## The distance to the site's neighbours and maximum gap near the Fermi level of point defects in crystals that contain selenium

Calculated distance to the site's neighbours and maximum gap near the Fermi level are given for 7 point defects in crystals that contain selenium. The calculations were done with r2SCAN+rVV10 in VASP.

| crystal | crystal structure | defect | mean distance to neighbours (Å) | max. gap near the Fermi level (eV) |
|---|---|---|---|---|
| GeAsSe | – | Ga-doped, sheet, cell of 24 atoms | 2.449 | 2.14 |
| HfSeS | Cm | 11.1% N | 2.040 | 1.12 |
| GeSb2Se4 | – | Te-doped, sheet, cell of 28 atoms | 2.964 | 0.28 |
| Ge4Se3S | Pm | 6.25% Ga | 2.468 | 0.50 |
| ZrSe2 | CdI2 type | La-doped, cell of 27 atoms | 2.925 | 0.73 |
| HfSe2 | CdI2 type | Br-doped, −0.5% biaxial strain in the (0001) plane, cell of 27 atoms | 2.797 | 0.74 |
| PbSe | rock salt | S-doped, cell of 32 atoms | 3.015 | 0.53 |

Crystals with a larger distance to the site's neighbours mostly have a smaller maximum gap near the Fermi level. This is a tendency, not a strict rule. La-doped ZrSe2 is an exception. Its distance to the site's neighbours is larger than that of Ge4Se3S with 6.25% Ga (2.925 Å against 2.468 Å). Yet its maximum gap near the Fermi level, 0.73 eV, is larger than that of Ge4Se3S with 6.25% Ga, 0.50 eV.